Below are band gap and lattice parameter a for 10 crystals of space group P-4m2 that contain arsenic. The values were computed with SCAN, using GPAW 26.7.0.

| crystal | band gap (eV) | a (Å) |
|---|---|---|
| In2SbAs | 0.00 | 4.45 |
| Al2BiAs | 0.47 | 4.23 |
| Al2SbAs | 1.02 | 4.18 |
| Al2Ga2SbAs3 | 1.05 | 4.10 |
| AlGa2InAs4 | 0.74 | 4.08 |
| GaAlAs2 | 1.37 | 4.02 |
| Al2Ga2As3P | 1.54 | 3.98 |
| Ga2AsP | 1.43 | 3.94 |
| Al2AsP | 1.56 | 3.94 |
| B2SbAs | 1.03 | 3.54 |

Band gap ranges from 0.00 eV for In2SbAs to 1.56 eV for Al2AsP. In most cases, the larger the band gap, the smaller the lattice parameter a. The tendency does not hold for Al2Ga2As3P and B2SbAs. Although the band gap of Al2Ga2As3P (1.54 eV) is larger than that of B2SbAs (1.03 eV), its lattice parameter a (3.98 Å) is larger than that of B2SbAs (3.54 Å). The 3 crystals that contain phosphorus have a mean band gap of 1.51 eV, the others one of 0.81 eV.